These 17 films that contain germanium are listed with their mean nearest-neighbour distance and surface energy, which we calculated with SevenNet-0 in SevenNet 0.13.0.

```
crystal          crystal structure    film  mean nearest-neighbour distance (Å)  surface energy (J/m²)
MgGeN2(100)                 Pna2_1  11.0 Å                                 1.88                   1.57
Si3Ge3SnC(010)                  Cm   5.8 Å                                 2.18                   0.62
FeNiSiGe(100)                 P2_1   9.1 Å                                 2.34                   0.75
CoGe(100)                     C2/m  11.4 Å                                 2.38                   1.53
NiRuSiGe(001)                 P2_1  14.1 Å                                 2.38                   1.06
Pt2SiGe(010)                P2_1/m   3.7 Å                                 2.38                   0.95
NiPtGe2(010)                Pmc2_1   6.1 Å                                 2.40                   1.20
NiPd2IrGe2(010)             P2_1/m   3.8 Å                                 2.43                   1.37
TiNiGe2(010)                Pmn2_1  11.5 Å                                 2.47                   1.14
PtGe2(010)                    Pnnm  12.4 Å                                 2.51                   0.79
TiVSi2Ge2(100)                  C2   8.3 Å                                 2.53                   1.07
TiMoSi2Ge2(110)               F222   8.4 Å                                 2.54                   1.18
TiSiGe(100)                   C2/c   6.4 Å                                 2.61                   1.16
TiNbSi2Ge2(100)                 C2   8.5 Å                                 2.62                   1.13
ScVGe4(110)                   F222   4.3 Å                                 2.62                   0.78
ZrPtGe(110)           half-Heusler   6.5 Å                                 2.63                   1.32
Ta2NbGe6(001)                 C222   6.8 Å                                 2.67                   1.17
```

Looking at surface energy, the range runs from 0.62 J/m² for Si3Ge3SnC(010) up to 1.57 J/m² for MgGeN2(100). There is no clear pattern between mean nearest-neighbour distance and surface energy across these crystals. Same mean nearest-neighbour distance roughly, 2.62 Å for ScVGe4(110) and 2.63 Å for ZrPtGe(110), but a clear gap in surface energy, 0.78 J/m² against 1.32 J/m².